## Work function, mean nearest-neighbour distance and surface energy for a set of films with (110) faces

We calculated the work function, mean nearest-neighbour distance and surface energy of 13 films with (110) faces with PBE. The calculations used the unnamed code. The table gives the results.

| crystal | crystal structure | film | work function (eV) | mean nearest-neighbour distance (Å) | surface energy (J/m²) |
|---|---|---|---|---|---|
| NiRu3(110) | Cmc2_1 | 13.5 Å | 4.75 | 2.56 | 3.0 |
| FeCo(110) | CsCl type | 12.1 Å | 4.84 | 2.43 | 2.3 |
| Fe3Si(110) | Fm-3m | 5.9 Å | 4.77 | 2.41 | 2.2 |
| AlCo(110) | CsCl type | 6.0 Å | 4.81 | 2.44 | 2.2 |
| NbP(110) | I4_1md | 3.5 Å | 4.30 | 2.46 | 2.1 |
| ZrPtSn(110) | half-Heusler | 13.6 Å | 4.10 | 2.72 | 1.7 |
| HfTi3(110) | P4/mmm | 6.4 Å | 3.96 | 2.81 | 1.6 |
| ZrTiC2(110) | P4/mmm | 15.9 Å | 4.08 | 2.22 | 1.4 |
| HfPdBi(110) | I4mm | 11.9 Å | 3.92 | 2.82 | 1.0 |
| IrSn4(110) | Ccce | 5.6 Å | 4.26 | 2.67 | 0.5 |
| CuSn4(110) | Ccce | 8.5 Å | 4.04 | 2.70 | 0.4 |
| Na2CdPb(110) | F-43m | 8.0 Å | 3.17 | 3.17 | 0.4 |
| AgSe(110) | zinc blende | 14.8 Å | 5.77 | 2.55 | 0.2 |

A trend links the two properties. When the mean nearest-neighbour distance is larger, the work function is usually smaller. AgSe(110) and ZrTiC2(110) go against this trend. The mean nearest-neighbour distance of AgSe(110) is larger (2.55 Å against 2.22 Å). Yet its work function is larger: 5.77 eV against 4.08 eV. For work function, AgSe(110) stands at the top with 5.77 eV. Na2CdPb(110) stands at the bottom with 3.17 eV.